### Calculated elastic constant C13, elastic constant C11 and maximum zone-centre phonon frequency without LO shift for crystals that contain nickel

For 18 crystals that contain nickel the elastic constant C13, elastic constant C11 and maximum zone-centre phonon frequency without LO shift were computed with MACE-MPA-0, using MACE, and the results are listed below.

| crystal | structure | C13 (GPa) | C11 (GPa) | max. phonon at Γ, no LO shift (cm⁻¹) |
|---|---|---|---|---|
| Ni4Bi3Sb | P-6m2 | 62.80 | 144.72 | 207.8 |
| Al2Ni7Ge2 | P-6m2 | 71.87 | 258.69 | 374.7 |
| Ni3Cu3Sn2 | R-3m | 80.35 | 221.13 | 201.4 |
| Al5Ni | R-3c | 80.68 | 135.74 | 340.9 |
| Al4Co3Ni4 | P3m1 | 86.07 | 261.60 | 362.9 |
| FeCoNi | P3m1 | 92.36 | 278.23 | 222.5 |
| Al3Ni2Au3 | P4mm | 109.80 | 133.74 | 327.9 |
| MnFeNi2 | I-4m2 | 114.23 | 247.79 | 241.9 |
| Mn2Ni3Pd3N2 | P4mm | 115.74 | 268.60 | 615.3 |
| Ni2Pd | CdI2 type | 116.50 | 312.32 | 257.5 |
| NiAgPt2 | R-3m | 120.15 | 314.18 | 234.7 |
| MnCo4Ni3 | P-4m2 | 137.56 | 259.56 | 242.3 |
| FeCoNi | I4mm | 141.60 | 299.07 | 223.4 |
| Zn2Fe3Ni5 | P4/mmm | 151.34 | 258.30 | 235.8 |
| Ta2Ni3Ru2Si8 | R3m | 161.15 | 194.41 | 343.2 |
| CoNiW2 | P4/mmm | 184.67 | 240.38 | 180.0 |
| Al3NiPtIr | P4mm | 196.14 | 259.67 | 365.9 |
| NiRu | P4/mmm | 203.51 | 379.54 | 169.4 |

Looking at the maximum zone-centre phonon frequency without LO shift, the range runs from 169.4 cm⁻¹ for NiRu up to 615.3 cm⁻¹ for Mn2Ni3Pd3N2. I could not see any consistent connection between the maximum zone-centre phonon frequencies without LO shift and the elastic constants C13 in this set. The maximum zone-centre phonon frequency without LO shift is almost identical for Al4Co3Ni4 (362.9 cm⁻¹) and Al3NiPtIr (365.9 cm⁻¹), while the elastic constant C13 is quite different: 86.07 GPa against 196.14 GPa. If you take only the 3 crystals that contain manganese, their mean maximum zone-centre phonon frequency without LO shift is 366.5 cm⁻¹. For the others it is 269.9 cm⁻¹. Some of these crystals exist only on paper, and calculations like these do not show whether all of them can be made.